This table shows the band gap, elastic constant C44 and Poisson's ratio of 10 crystals of space group I-4m2. None of the values is measured: all were calculated in VASP with PBE.

```
crystal     band gap (eV)  C44 (GPa)  Poisson's ratio
Ga3AsP2             1.046         59            0.227
Zn3Te2S             0.956         32            0.289
Zn3TeS2             1.066         36            0.296
HfTiSiGeO8          2.696         95            0.308
ZnCd2Te3            0.659         21            0.319
CdHg4Te5            0.000         19            0.332
ZnCd2Se3            0.603         24            0.336
ZnCd2S3             1.228         29            0.339
MgCd4TeS4           0.624         23            0.350
CdHg4S5             0.000         24            0.358
```

The elastic constant C44 ranges from 19 GPa for CdHg4Te5 to 95 GPa for HfTiSiGeO8. There is a tendency in the table for the elastic constant C44 to be higher where the band gap is larger. An exception is ZnCd2Te3. Its band gap (0.659 eV) is larger than that of CdHg4S5 (0.000 eV), while its elastic constant C44 (21 GPa) is lower than that of CdHg4S5 (24 GPa). The series ZnCd2S3 29 GPa, ZnCd2Se3 24 GPa, ZnCd2Te3 21 GPa differs in a single element, taken further down the same group each time. Along it the elastic constant C44 drops at every step.